Computed Poisson's ratio, longitudinal speed of sound, Debye temperature and mean nearest-neighbour distance for crystals of four elements

The Poisson's ratio, longitudinal speed of sound, Debye temperature and mean nearest-neighbour distance shown here for 8 crystals of four elements were not measured but calculated, with PET-MAD-S 1.6 as implemented in UPET.

| crystal | structure | Poisson's ratio | longitudinal speed of sound (km/s) | elastic Debye temperature (K) | mean nearest-neighbour distance (Å) |
|---|---|---|---|---|---|
| Cs2LiLaCl6 | Fm-3m | 0.2763 | 3.25 | 191.36 | 2.845 |
| MgCdHg2Te4 | Pmm2 | 0.3698 | 2.92 | 136.41 | 2.818 |
| Ga3In2AuSb6 | P3m1 | 0.3271 | 3.46 | 186.38 | 2.684 |
| SrAgHSe | P4/nmm | 0.2771 | 3.75 | 254.30 | 2.645 |
| W2MoSi5Ge | I4mm | 0.1621 | 6.74 | 587.05 | 2.592 |
| MgSnTeC | R3m | 0.2844 | 3.85 | 241.01 | 2.324 |
| HfTiW2O8 | Pmmm | 0.3309 | 6.48 | 483.76 | 1.982 |
| ScAl3Ga2N6 | Cm | 0.2783 | 8.63 | 705.40 | 1.909 |

In most cases, a higher longitudinal speed of sound was accompanied by a smaller mean nearest-neighbour distance. A comparison of Cs2LiLaCl6 and MgCdHg2Te4 gave a contrary result: Cs2LiLaCl6 had a higher longitudinal speed of sound (3.25 km/s, against 2.92 km/s for MgCdHg2Te4), but its mean nearest-neighbour distance was larger (2.845 Å, against 2.818 Å). The mean nearest-neighbour distance was largest for Cs2LiLaCl6, at 2.845 Å, and smallest for ScAl3Ga2N6, at 1.909 Å.